The table below lists the volume per atom and density of 13 crystals of space group F-43m, calculated at the PBE level with VASP. Unlike the other columns, the mean atomic mass was obtained from the formula rather than from the calculations.

| crystal | mean atomic mass (u) | volume per atom (Å³) | density (g/cm³) |
|---|---|---|---|
| Ta5Cu | 161.4 | 18.70 | 14.33 |
| Zr4PdGe | 90.7 | 20.74 | 7.26 |
| WSi4B | 51.2 | 13.08 | 6.50 |
| ZrBeF4 | 29.4 | 10.88 | 4.48 |
| KSrAg4 | 93.0 | 24.93 | 6.20 |
| GaCo4 | 61.1 | 14.58 | 6.96 |
| SnO2 | 50.2 | 20.33 | 4.10 |
| Al2Si | 27.3 | 19.06 | 2.38 |
| Ga2GeO5 | 36.5 | 17.06 | 3.55 |
| KPrI4 | 114.6 | 42.76 | 4.45 |
| MnB5 | 18.2 | 6.44 | 4.68 |
| InReS4 | 71.5 | 17.34 | 6.85 |
| YTl4P | 156.2 | 28.34 | 9.15 |

The volume per atom ranges from 6.44 Å³ for MnB5 to 42.76 Å³ for KPrI4. Across the table, the mean atomic mass generally follows the volume per atom: where the volume per atom is larger, the mean atomic mass is usually higher too.

This trend does not hold for every pair, however. Of Al2Si and WSi4B, Al2Si has the larger volume per atom (19.06 Å³ against 13.08 Å³), yet its mean atomic mass (27.3 u) is lower than that of WSi4B (51.2 u). The volume per atom of Ta5Cu (18.70 Å³) is close to that of Al2Si (19.06 Å³), yet the two differ markedly in mean atomic mass, with 161.4 u against 27.3 u.